Sheets that contain indium: ionisation energy, band gap and electron affinity

Here are calculated ionisation energy, band gap and electron affinity for 10 sheets that contain indium. The calculations were done with rev-vdW-DF2 in Quantum ESPRESSO.

```
crystal             form  ionisation energy (eV)  band gap (eV)  electron affinity (eV)
InB2N3          2 layers                    5.66            2.5                     3.2
InBr3           3 layers                    7.30            2.4                     4.9
Al2InTlBr8      2 layers                    6.38            2.3                     4.1
AlIn2Se3    single layer                    6.18            1.8                     4.3
InSe        single layer                    5.61            1.6                     4.0
InI             3 layers                    4.92            1.5                     3.4
InBr            2 layers                    4.66            1.5                     3.2
Ga5InTe6        2 layers                    5.12            1.1                     4.0
InSiTe3     single layer                    5.39            0.8                     4.6
MgIn2Se4    single layer                    5.50            0.7                     4.8
```

Band gap ranges from 0.7 eV for MgIn2Se4 up to 2.5 eV for InB2N3. Where the band gap is larger, the ionisation energy is usually higher too. InBr does not fit the trend. Compared with MgIn2Se4, its band gap is larger (1.5 eV against 0.7 eV), while its ionisation energy is lower (4.66 eV against 5.50 eV).